We calculated the defect formation energy, outward shift of the neighbours and maximum shift of a host atom of 8 point defects in crystals that contain gadolinium using PET-OMat-S as implemented in UPET. The table below collects the values.

```
crystal    crystal structure                                      defect  defect formation energy (eV)  mean outward shift of neighbours (Å)  max. shift of a host atom (Å)
GdYSb2                  R-3m          Gd-on-Y antisite, cell of 28 atoms                         -0.01                                 0.013                          0.013
GdScSi2                 Amm2  Si vacancy (site 2 of 2), cell of 27 atoms                          2.27                                -0.129                          0.185
GdS                rock salt                 S vacancy, cell of 31 atoms                          0.36                                 0.032                          0.032
LaGdH6                  R-3m         La-on-Gd antisite, cell of 32 atoms                         -0.10                                 0.079                          0.087
LiGdSe2                 R-3m         Gd-on-Li antisite, cell of 28 atoms                         -1.04                                 0.006                          0.105
GdPdRuSi2              I-4m2         Si-on-Pd antisite, cell of 25 atoms                          1.83                                 0.035                          0.058
GdB6                   Pm-3m                 B vacancy, cell of 27 atoms                          2.97                                -0.050                          0.064
GdSb               rock salt                Sb vacancy, cell of 31 atoms                          2.72                                 0.096                          0.096
```

Among these crystals, the B vacancy in GdB6 had the highest defect formation energy, at 2.97 eV, and the Gd-on-Li antisite in LiGdSe2 the lowest, at -1.04 eV. No clear link between the outward shift of the neighbours and the defect formation energy emerged from these values.